The table below lists the outward shift of the neighbours, defect formation energy and maximum shift of a host atom of 10 palladium vacancies, all calculated with PBEsol in VASP.

```
crystal   crystal structure                                      defect  mean outward shift of neighbours (Å)  defect formation energy (eV)  max. shift of a host atom (Å)
FePdSi4                R-3m                Pd vacancy, cell of 23 atoms                                 -0.06                         2.893                          0.072
PdPtS4                    –         Pd vacancy, sheet, cell of 35 atoms                                 -0.16                         2.825                          0.615
CaPd2Si2             I4/mmm                Pd vacancy, cell of 24 atoms                                 -0.09                         2.200                          0.102
Ga5Pd                I4/mcm                Pd vacancy, cell of 23 atoms                                 -0.11                         2.074                          0.146
CoPdO2                 R-3m                Pd vacancy, cell of 27 atoms                                  0.02                         1.605                          0.023
Pd                 P6_3/mmc  Pd vacancy (site 2 of 2), cell of 35 atoms                                 -0.05                         1.419                          0.049
NaYPd10              P6/mmm  Pd vacancy (8-fold site), cell of 35 atoms                                 -0.10                         1.334                          0.176
AuPd                   R-3m                Pd vacancy, cell of 31 atoms                                 -0.03                         1.264                          0.048
PdPt                   R-3m                Pd vacancy, cell of 31 atoms                                 -0.06                         1.122                          0.060
PdO                P4_2/mmc                Pd vacancy, cell of 31 atoms                                  0.03                        -0.166                          0.069
```

The data suggest that the outward shift of the neighbours tends to decrease as the maximum shift of a host atom increases, even if not every crystal follows this. The Pd vacancy in PdO and the Pd vacancy in Pd are a case where the tendency fails, since the Pd vacancy in PdO has the larger maximum shift of a host atom (0.069 Å compared with 0.049 Å) but an outward shift of the neighbours that is larger (0.03 Å compared with -0.05 Å). The Pd vacancy in PdO comes out with the largest outward shift of the neighbours in the table, 0.03 Å, whilst the Pd vacancy in PdPtS4 has the smallest outward shift of the neighbours, -0.16 Å.